# Crystals that contain tellurium: densities of states near the Fermi level

Here you will find calculated values of the densities of states near the Fermi level for 10 crystals that contain tellurium. The calculations were done with r2SCAN in the unnamed plane-wave code. The crystal structures had been relaxed with PBE+D3(BJ) before these calculations were made. The column with the mean atomic mass is derived from the formula of each crystal rather than calculated.

| crystal | structure | DOS within 0.2 eV of the Fermi level (states/eV per atom) | mean atomic mass (u) |
|---|---|---|---|
| HfPtTe2Se2 | Pm | 0.1 | 131 |
| Hf3TeSe4S | P3m1 | 0.1 | 112 |
| ZrTeSe | P3m1 | 0.2 | 99 |
| VWTeS3 | P3m1 | 0.3 | 76 |
| VMoTeS3 | P3m1 | 0.3 | 62 |
| Pt3Te2Se4 | P3m1 | 0.3 | 128 |
| TaGaTe4 | P2/m | 0.4 | 127 |
| NbWTe4 | Cm | 0.5 | 131 |
| Cu2TeS | P4mm | 0.6 | 72 |
| TaTeS | P-6m2 | 1.1 | 114 |

The 4 crystals that contain selenium have a mean density of states near the Fermi level of 0.2 states/eV per atom, and the others one of 0.5 states/eV per atom. There is no clear connection between the density of states near the Fermi level and the mean atomic mass among these crystals.